## Calculated distance to the site's neighbours, substitution energy and change in volume per atom of point defects in crystals that contain silver

Using r2SCAN as implemented in the unnamed code, we computed the distance to the site's neighbours, substitution energy and change in volume per atom of 9 point defects in crystals that contain silver. The table below summarizes these values.

```
crystal	crystal structure	defect	mean distance to neighbours (Å)	substitution energy (eV)	change in volume (%)
AlAgO2	P6_3/mmc	Co-doped, cell of 32 atoms	1.93	4.722	-0.2
GaAgO2	Pna2_1	Pb-doped, cell of 32 atoms	2.16	3.486	3.1
LiAg2Sn	Heusler	Hf-doped, cell of 32 atoms	2.82	1.743	0.4
CdAg2SiS4	Pmn2_1	Cu-doped, cell of 32 atoms	2.32	1.516	-2.6
Ag	P6_3/mmc	Cu-doped, cell of 36 atoms	2.86	0.428	-0.8
AlAgTe2	I-42d	Ga-doped, cell of 32 atoms	2.64	0.408	0.0
Ag3Pt	Cu3Au type	Pd-doped, cell of 32 atoms	2.86	-0.253	0.0
AgAu3	I4/mmm	Li-doped, cell of 32 atoms	2.87	-1.044	-0.7
SrAgBiSe3	P2_1/m	Hf-doped, cell of 24 atoms	2.74	-2.023	-2.5
```

Of all the entries, Co-doped AlAgO2 reaches the highest substitution energy, 4.722 eV, whereas Hf-doped SrAgBiSe3 shows the lowest, -2.023 eV. In general, the substitution energy is lower where the distance to the site's neighbours is larger, although the trend is not strict. An exception is Cu-doped Ag: its distance to the site's neighbours is larger than that of Hf-doped SrAgBiSe3 (2.86 Å against 2.74 Å), yet its substitution energy is higher (0.428 eV against -2.023 eV).

Energies of the neutral defects are given relative to the pure elements, with which atoms are exchanged.